### Calculated electron affinity, ionisation energy and minimum direct gap of films with (110) faces that contain nitrogen

The values in the table come from HSE06@PBE calculations in GPAW 26.7.0 and give the electron affinity, ionisation energy and minimum direct gap of 9 films with (110) faces that contain nitrogen. For the structures, we rely on a prior relaxation with PBEsol.

| crystal | crystal structure | film | electron affinity (eV) | ionisation energy (eV) | minimum direct gap (eV) |
|---|---|---|---|---|---|
| Ge2N2O(110) | Cmc2_1 | 4.9 Å | 4.276 | 7.5 | 3.48 |
| BN(110) | zinc blende | 7.7 Å | 3.607 | 7.5 | 4.63 |
| GaN(110) | zinc blende | 11.1 Å | 3.826 | 6.6 | 2.84 |
| Mg2Si3GeN6(110) | – | 10 Å, Ge at the surface | 2.870 | 6.0 | 3.61 |
| CaGeN2(110) | I-42d | 7.7 Å | 2.235 | 5.4 | 3.16 |
| Al5In2N7(110) | – | 11 Å, In at the surface | 3.950 | 5.3 | 1.40 |
| LiZnN(110) | half-Heusler | 5.2 Å | 3.314 | 5.0 | 1.64 |
| YAl2N3(110) | Cmc2_1 | 10.0 Å | 1.489 | 4.6 | 3.07 |
| NbN(110) | I4_1md | 7.1 Å | 2.333 | 2.7 | 0.43 |

The table shows a general tendency for the ionisation energy to increase along with the minimum direct gap, although not in every case. The tendency does not hold for CaGeN2(110) and GaN(110). With 3.16 eV against 2.84 eV, CaGeN2(110) has the larger minimum direct gap, yet its ionisation energy is lower: 5.4 eV against 6.6 eV. The same happens for YAl2N3(110) and Al5In2N7(110). Here YAl2N3(110) has the larger minimum direct gap of the two, 3.07 eV against 1.40 eV for Al5In2N7(110), and yet its ionisation energy is lower, at 4.6 eV compared with 5.3 eV.